Calculations with PBE in the unnamed code give the Poisson's ratio, band gap and elastic constant C44 of 7 crystals that contain selenium. The table collects the results.

| crystal | Poisson's ratio | band gap (eV) | C44 (GPa) |
|---|---|---|---|
| LiInTeSe (P3m1) | 0.334 | 0.271 | 7.02 |
| InCuSe2 (P6_3/mmc) | 0.395 | 0.000 | 2.88 |
| ZnAlInSe4 (I-4) | 0.253 | 1.484 | 24.68 |
| Zn2TeSe (R3m) | 0.286 | 0.481 | 21.27 |
| SnSe2 (Fd-3m) | 0.242 | 0.369 | 24.26 |
| ZnBeTeSe (P3m1) | 0.257 | 1.308 | 26.71 |
| CdHg2Te2Se (P3m1) | 0.341 | 0.000 | 11.51 |

Take ZnAlInSe4, with an elastic constant C44 of 24.68 GPa, and SnSe2, with 24.26 GPa. The two are close. The band gap, at 1.484 eV and 0.369 eV, is not. A trend is visible. Crystals with a higher elastic constant C44 mostly show a larger band gap. Compare SnSe2 and Zn2TeSe. The elastic constant C44 of SnSe2 is higher, at 24.26 GPa against 21.27 GPa. Yet its band gap is smaller: 0.369 eV against 0.481 eV.